Listed are 14 crystals that contain hafnium with their volume per atom and transverse speed of sound, all computed at the PET-MAD-S 1.6 level in UPET 0.3.1.

```
crystal     structure  volume per atom (Å³)  transverse speed of sound (km/s)
HfO2           rutile                  12.5                             3.419
HfTiRu2O8        P2/m                  11.1                             3.637
HfWO4            Pmmm                  11.9                             2.951
ZrHf2TiSi4         Pm                  16.6                             3.475
Cs2HfI6         Fm-3m                  44.7                             1.049
ZrHfSi2        Pmn2_1                  17.3                             3.391
HfTiTe4            Pc                  27.7                             1.854
HfTi2N3          Immm                  10.3                             4.079
HfTi2C3        I4/mmm                  11.0                             4.724
Zr3HfO8          C222                  14.3                             2.288
Sc3HfN4         Pm-3m                  11.3                             5.166
Hf2TaNbN4       P-6m2                  11.0                             3.762
HfTiSe4          Imma                  24.0                             2.136
Hf2TiNbN4        Imma                  10.9                             3.282
```

Transverse speed of sound and volume per atom tend to run opposite ways: a higher transverse speed of sound mostly means a smaller volume per atom. Sc3HfN4 is an exception: its transverse speed of sound is higher than that of Hf2TiNbN4 (5.166 km/s against 3.282 km/s), yet its volume per atom is larger (11.3 Å³ against 10.9 Å³).

The transverse speed of sound averages 4.072 km/s among the 4 crystals that contain nitrogen and 2.892 km/s among the others. Sc3HfN4 has the highest transverse speed of sound in the table (5.166 km/s), Cs2HfI6 the lowest transverse speed of sound (1.049 km/s).